**Films that contain tin: surface energy, density of states near the Fermi level and work function**

Calculations with PBE in VASP 6.6.1 gave the surface energy, density of states near the Fermi level and work function listed here for 11 films that contain tin.

| crystal | crystal structure | film | surface energy (J/m²) | DOS within 0.2 eV of the Fermi level (states/eV per atom) | work function (eV) |
|---|---|---|---|---|---|
| CdSnTe3(11-20) | R3m | 6.6 Å | 0.201 | 0.504 | 4.8 |
| Ni3Sn2(001) | Pnma | 16.4 Å | 1.129 | 0.687 | 4.6 |
| Cu2AgSn(100) | Ama2 | 8.9 Å | 0.695 | 0.283 | 4.5 |
| Nb2VSn(010) | Ama2 | 11.0 Å | 1.977 | 1.155 | 4.4 |
| InNiAuSn(11-20) | P3m1 | 6.3 Å | 0.804 | 0.561 | 4.4 |
| Ni3Au2Sn2(001) | C2/m | 15.1 Å | 0.952 | 0.727 | 4.4 |
| Ni3Sn4(110) | C2/m | 3.9 Å | 1.000 | 0.779 | 4.3 |
| CuAuSn2(10-10) | P-3m1 | 3.7 Å | 0.510 | 0.571 | 4.3 |
| CdCu2Sn(11-20) | P-6m2 | 8.4 Å | 0.731 | 0.493 | 4.3 |
| Ti3Sn(111) | Cu3Au type | 7.2 Å | 1.445 | 1.715 | 4.2 |
| NbSn2(010) | Fddd | 5.0 Å | 0.993 | 0.725 | 4.0 |

At 1.977 J/m², the surface energy of Nb2VSn(010) is the highest in the table. The lowest is that of CdSnTe3(11-20), at 0.201 J/m². Where the surface energy is higher, the density of states near the Fermi level is mostly higher too. The tendency does not hold for Ni3Sn2(001) and Ni3Au2Sn2(001). Although the surface energy of Ni3Sn2(001), 1.129 J/m², is higher than that of Ni3Au2Sn2(001), 0.952 J/m², its density of states near the Fermi level of 0.687 states/eV per atom is lower than the 0.727 states/eV per atom of Ni3Au2Sn2(001). Of the crystals, 3 contain copper. Their mean surface energy is 0.645 J/m², compared with 1.063 J/m² for the remainder.